Computed minimum direct gap and electron affinity, films with (110) faces

I used SIESTA with AM05 to calculate the minimum direct gap and electron affinity of the 9 films with (110) faces in this table.

| crystal | crystal structure | film | minimum direct gap (eV) | electron affinity (eV) |
|---|---|---|---|---|
| Ba2PtH6(110) | Cmce | 5.4 Å | 2.25 | 1.2 |
| InN(110) | zinc blende | 5.4 Å | 0.91 | 4.4 |
| RbNaHI(110) | P4mm | 6.1 Å | 3.63 | 0.6 |
| ZrNF(110) | half-Heusler | 5.5 Å | 2.54 | 2.2 |
| YInP2(110) | – | 8 Å, Y at the surface | 0.65 | 3.7 |
| Sn(110) | diamond | 11.8 Å, H-capped | 0.26 | 4.1 |
| NaHO(110) | P2_1/m | 9.4 Å | 3.32 | 0.8 |
| ZnSnSb2(110) | I-42d | 4.4 Å | 0.83 | 4.1 |
| BaO(110) | rock salt | 5.9 Å | 0.99 | 0.7 |

As a rule in this table, a larger minimum direct gap goes together with a smaller electron affinity. I note InN(110) against YInP2(110) as an exception: the minimum direct gap is 0.91 eV vs. 0.65 eV, so the minimum direct gap of InN(110) is larger, while its electron affinity, 4.4 eV, is larger than the 3.7 eV I get for YInP2(110). I get the largest minimum direct gap for RbNaHI(110), at 3.63 eV, and the smallest minimum direct gap for Sn(110), at 0.26 eV.